### Distance to the site's neighbours and change in volume per atom of point defects in crystals that contain gold

I calculated the distance to the site's neighbours and change in volume per atom of 19 point defects in crystals that contain gold with PET-MAD-S 1.6, using UPET, and collected the results in the table below.

```
crystal     crystal structure                      defect  mean distance to neighbours (Å)  change in volume (%)
Rb4Au7Sn2                R-3m   K-doped, cell of 26 atoms                             3.87                -0.259
Au2Bi             cubic Laves  Ge-doped, cell of 24 atoms                             3.31                -1.254
Zr3Au                   Pm-3n  Cu-doped, cell of 32 atoms                             3.06                -0.487
LiCuAu                   Imma                      25% Al                             3.05                -0.714
AgAu                  WC type                    12.5% Cd                             2.94                 0.634
Au5Sb                     R32  Ge-doped, cell of 24 atoms                             2.92                -1.672
Au5Sn                     R32                      25% Rh                             2.90                -2.506
Au                        fcc  Ru-doped, cell of 27 atoms                             2.88                -1.347
AuSn                NiAs type                      25% Ga                             2.87                 1.127
In3Au4Sn3                P3m1  Ag-doped, cell of 30 atoms                             2.87                 0.184
CuAu3                    Cmmm                      25% Pt                             2.87                 1.455
InAuSn2                 P-6m2                    12.5% Zn                             2.86                -0.230
In2Au2BiSb              P-4m2                      25% Sn                             2.86                 0.856
AlAu4                    R-3m  Ga-doped, cell of 35 atoms                             2.84                 0.220
Au3Pt3Mo2                P4mm                    16.7% Zn                             2.83                -1.420
Li2GaAu                 F-43m                    12.5% Pb                             2.83                 2.970
Ta3Au                   Pm-3n                      25% Zn                             2.82                -1.008
GaAuTe2                  P3m1                      25% Zn                             2.70                -1.796
LaNiAuSn2                Cmme  As-doped, cell of 30 atoms                             2.65                -1.192
```

I could not find a clear link between the change in volume per atom and the distance to the site's neighbours in these data.